Calculations with GLLB-SC in GPAW gave the effective electron masses listed here for 10 crystals that contain bismuth. The structures had been relaxed beforehand with PBEsol. The mean atomic mass was not a calculated result but followed from the formula.

| crystal | mean atomic mass (u) | electron mass (mₑ) |
|---|---|---|
| AgBiS2 (R-3m) | 95 | 0.301 |
| NaBiO3 (R-3) | 56 | 0.524 |
| Li3Bi (Fm-3m) | 57 | 0.340 |
| AlBiO3 (R3c) | 57 | 0.432 |
| B3BiSbAs (P3m1) | 73 | 0.166 |
| Cs2CuBiCl6 (Fm-3m) | 75 | 0.378 |
| AlB2BiO6 (C2) | 35 | 0.945 |
| Ge2Bi2Te3S2 (Cm) | 112 | 0.214 |
| Sr6BiSbN2 (Fm-3m) | 88 | 0.254 |
| Bi2SeO2 (I4/mmm) | 106 | 0.214 |

Of all entries, the effective electron mass was largest for AlB2BiO6 (0.945 mₑ) and smallest for B3BiSbAs (0.166 mₑ). Crystals with a larger effective electron mass mostly had a lower mean atomic mass. This did not hold for AgBiS2 and B3BiSbAs. AgBiS2 had a larger effective electron mass (0.301 mₑ, against 0.166 mₑ for B3BiSbAs), and yet its mean atomic mass was higher: 95 u against 73 u. For the crystals that contain oxygen, 4 in all, the mean effective electron mass came to 0.529 mₑ. The others averaged 0.276 mₑ. Some of these crystals exist only on paper, and the calculations did not show whether all of them can be made.